Below are 8 point defects in crystals that contain oxygen with their distance to the site's neighbours and maximum gap near the Fermi level. All values were calculated with PBE using CP2K.

| crystal | crystal structure | defect | mean distance to neighbours (Å) | max. gap near the Fermi level (eV) |
|---|---|---|---|---|
| SrTiO3 | cubic perovskite | Bi-doped, cell of 40 atoms | 2.7575 | 2.0 |
| MgCd3O4 | P-43m | 16.7% Y | 2.1729 | 0.5 |
| HfSn3O8 | C2/m | 12.5% N | 2.1387 | 1.1 |
| KScO2 | R-3m | 25% Hf | 2.1258 | 3.7 |
| GeO2 | P4_2/mnm | 12.5% F, −1.6% biaxial strain in the (001) plane | 2.0853 | 0.3 |
| AlInCdO4 | R3m | Sn-doped, cell of 28 atoms | 2.0806 | 0.5 |
| BaTiO3 | Amm2 | 25% Ni | 1.9172 | 1.4 |
| H3ClO | – | S-doped, sheet, cell of 20 atoms | 1.4244 | 5.9 |

Of all entries, S-doped H3ClO has the largest maximum gap near the Fermi level, at 5.9 eV, and GeO2 with 12.5% F the smallest, at 0.3 eV. Here maximum gap near the Fermi level and distance to the site's neighbours vary without a clear connection.